# Computed values of substitution energy, distance to the site's neighbours and change in volume per atom for zinc-doped crystals

For 15 zinc-doped crystals, the substitution energy, distance to the site's neighbours and change in volume per atom were calculated with PBEsol, using GPAW 26.7.0, and are given below.

```
crystal   crystal structure                                                               defect  substitution energy (eV)  mean distance to neighbours (Å)  change in volume (%)
TlMo3Te3             P6_3/m                                           Zn-doped, cell of 28 atoms                      1.04                           3.4734                 −1.29
NbAl12                 Im-3                                           Zn-doped, cell of 26 atoms                      0.36                           2.8384                 −0.34
AlCuTe2                R-3m                                           Zn-doped, cell of 28 atoms                     −0.45                           2.8185                  1.04
TiNbAl6              P4/mmm                                           Zn-doped, cell of 32 atoms                      0.46                           2.8137                 −0.06
GaMo3                 Pm-3n                                           Zn-doped, cell of 32 atoms                      0.74                           2.7397                 −0.14
LiGa2Pt             Heusler                                           Zn-doped, cell of 32 atoms                      0.15                           2.6390                  0.00
Be4GaRe               F-43m                                           Zn-doped, cell of 24 atoms                      0.30                           2.5949                 −0.41
Ga3Sb2As               P3m1                                           Zn-doped, cell of 24 atoms                      0.30                           2.5247                 −0.82
CdSe            zinc blende                                           Zn-doped, cell of 32 atoms                     −0.14                           2.4623                 −1.38
GaCuSe2               I-42d                                           Zn-doped, cell of 32 atoms                      0.23                           2.4314                 −0.38
CoSi2              fluorite                                           Zn-doped, cell of 24 atoms                      1.38                           2.3775                  0.98
GaCuS2                I-42d                                           Zn-doped, cell of 32 atoms                      0.34                           2.3096                 −0.30
Cu2O                  Pn-3m                                           Zn-doped, cell of 24 atoms                      0.11                           1.9606                 −0.26
Al2CoO4              spinel                                           Zn-doped, cell of 28 atoms                     −2.10                           1.9494                  0.05
LiH                    R-3m  Zn-doped, −2.4% biaxial strain in the (111) plane, cell of 32 atoms                      2.58                           1.8739                  0.09
```

The distance to the site's neighbours ranged from 1.8739 Å for Zn-doped LiH to 3.4734 Å for Zn-doped TlMo3Te3. The change in volume per atom and the distance to the site's neighbours appeared unrelated across the table.